For 15 point defects in crystals that contain antimony, the substitution energy, change in volume per atom and distance to the site's neighbours below were calculated with rev-vdW-DF2 using VASP.

```
crystal,crystal structure,defect,substitution energy (eV),change in volume (%),mean distance to neighbours (Å)
AuGe2SbTe5,P3m1,"Pb-doped, cell of 36 atoms",-0.43,0.6,3.188
Sb2Te2Se,P-1,"Br-doped, cell of 30 atoms",-0.14,1.2,3.185
Sb2Se3,Pnma,"I-doped, cell of 40 atoms",0.15,1.8,3.174
Sb2Te3,R-3m,"Hg-doped, cell of 35 atoms",0.53,-0.6,3.157
GeSb2Te2Se2,R3m,"Sn-doped, cell of 28 atoms",-0.46,-0.5,3.030
GaGe2SbTe5,P3m1,"Si-doped, cell of 36 atoms",0.56,-1.3,2.953
ScGe2SbTe5,P3m1,"Hf-doped, cell of 36 atoms",1.42,0.0,2.919
Sb4Te3Se3,P-1,"Si-doped, cell of 30 atoms",0.71,-1.5,2.856
GeSb4Te7,P-3m1,"P-doped, cell of 36 atoms",0.93,-2.0,2.818
GeBiSbTe4,R3m,"Al-doped, cell of 28 atoms",-0.22,-0.7,2.792
Sb2S3,R-3m,"As-doped, cell of 35 atoms",1.12,-0.4,2.767
Sb4Te5Se,R3m,"P-doped, cell of 40 atoms",1.00,-1.4,2.714
GeSb2Te2S2,R3m,"Si-doped, cell of 28 atoms",0.17,-1.7,2.701
GeSb2Te3Se,Pm,"P-doped, cell of 28 atoms",1.07,-2.1,2.514
SbSI,Pnma,"Ge-doped, cell of 24 atoms",0.83,-0.8,2.463
```

Change in volume per atom and distance to the site's neighbours tend to rise together: a larger change in volume per atom mostly means a larger distance to the site's neighbours. As-doped Sb2S3 is an exception: its change in volume per atom is larger than that of Si-doped GaGe2SbTe5 (−0.4 % against −1.3 %), yet its distance to the site's neighbours is smaller (2.767 Å against 2.953 Å). Another exception concerns Ge-doped SbSI, whose change in volume per atom of −0.8 % is larger than the −2.0 % of P-doped GeSb4Te7, but whose distance to the site's neighbours of 2.463 Å is smaller than the 2.818 Å of P-doped GeSb4Te7. Of the crystals, 3 contain sulfur. Their mean distance to the site's neighbours is 2.644 Å, against 2.942 Å for the rest.

The defects are neutral, and their energies refer to atoms exchanged with the pure elements.